The table below lists the minimum direct gaps of 14 crystals that contain phosphorus, as calculated with HSE06 in VASP 6.6.1. All structures had first been relaxed with PBEsol, and the calculations were then done on them. The mean atomic mass is not a result of the calculations. It follows directly from the chemical formula. Whether all of these crystals can be made is not something calculations of this sort can settle. Some of them exist only on paper.

| crystal | structure | minimum direct gap (eV) | mean atomic mass (u) |
|---|---|---|---|
| OsP2 | Pnnm | 1.91 | 84.1 |
| InP | wurtzite | 1.54 | 72.9 |
| Ba3BPO3 | P6_3/mmc | 2.54 | 62.7 |
| RbAlPBr | Cc | 2.90 | 55.8 |
| Al3In3AsP5 | P3m1 | 1.62 | 54.6 |
| GaP | wurtzite | 2.22 | 50.3 |
| AlGa2P3 | I-4m2 | 2.52 | 43.2 |
| GaAlP2 | Pmc2_1 | 2.38 | 39.7 |
| Li2BiPO6 | R3 | 2.95 | 35.0 |
| Al2BAsP2 | P3m1 | 2.03 | 33.6 |
| GaB2P3 | Imm2 | 1.48 | 30.7 |
| AlB3P4 | P-4m2 | 1.27 | 22.9 |
| B2PN | P3m1 | 1.81 | 16.7 |
| B6P | R-3m | 3.52 | 13.7 |

The largest minimum direct gap in the table belongs to B6P, at 3.52 eV, and the smallest to AlB3P4, at 1.27 eV. Ordering the crystals by minimum direct gap does not bring any evident order to their mean atomic mass.